## Computed elastic constant C12, elastic constant C44 and density for crystals with the zinc-blende structure

Below, 6 crystals with the zinc-blende structure are listed together with their elastic constant C12, elastic constant C44 and density. All values were computed in VASP 6.6.1 with RPBE.

```
crystal,C12 (GPa),C44 (GPa),density (g/cm³)
InSb,24.1,23.8,5.2
GaAs,32.8,46.2,4.9
InP,40.6,40.2,4.4
GaP,46.9,62.1,3.9
SiC,120.9,235.9,3.1
AlP,57.4,60.5,2.3
```

A higher density is, for most entries, accompanied by a lower elastic constant C12. The trend does not hold for SiC and AlP. Although the density of SiC, 3.1 g/cm³, is higher than that of AlP, 2.3 g/cm³, the elastic constant C12 of SiC (120.9 GPa) is higher than that of AlP (57.4 GPa). Replacing one element successively by those below it in its group raises the density at each step (AlP 2.3 g/cm³, GaP 3.9 g/cm³, InP 4.4 g/cm³).